## Crystals of two elements: mean nearest-neighbour distance and density

This brief covers 18 crystals of two elements. For each, it gives mean nearest-neighbour distance and density. The values come from SevenNet-0 calculations run in SevenNet.

```
crystal    structure  mean nearest-neighbour distance (Å)  density (g/cm³)
SiO2        P6_3/mmc                                1.615              1.9
KP2      cubic Laves                                2.885              2.9
Li3In          Fm-3m                                2.880              3.1
Si3Sn           R-3m                                2.406              3.6
SiGe     zinc blende                                2.423              3.8
Ti8C5           R-3m                                2.115              4.5
PdF4          I4_1md                                1.921              4.6
Y2C3           I-43d                                1.810              5.0
Y2O3            C2/m                                2.254              5.3
Ta2O5           Pbam                                1.875              5.6
YBi        rock salt                                3.170              7.8
In5Bi3        I4/mcm                                3.278              8.3
FeNi            C2/m                                2.463              8.5
ThGe2       I4_1/amd                                2.753              9.0
PdBi          Cmc2_1                                2.888             11.9
WN2         P6_3/mmc                                1.639             12.1
Ta2C       CdI2 type                                2.194             14.8
IrRu           P-3m1                                2.705             17.1
```

The largest mean nearest-neighbour distance belongs to In5Bi3, at 3.278 Å. The smallest belongs to SiO2, at 1.615 Å. In this set, the density does not follow the mean nearest-neighbour distance in any clear way. Li3In and PdBi match closely in mean nearest-neighbour distance (2.880 Å, 2.888 Å). They part clearly in density (3.1 g/cm³, 11.9 g/cm³).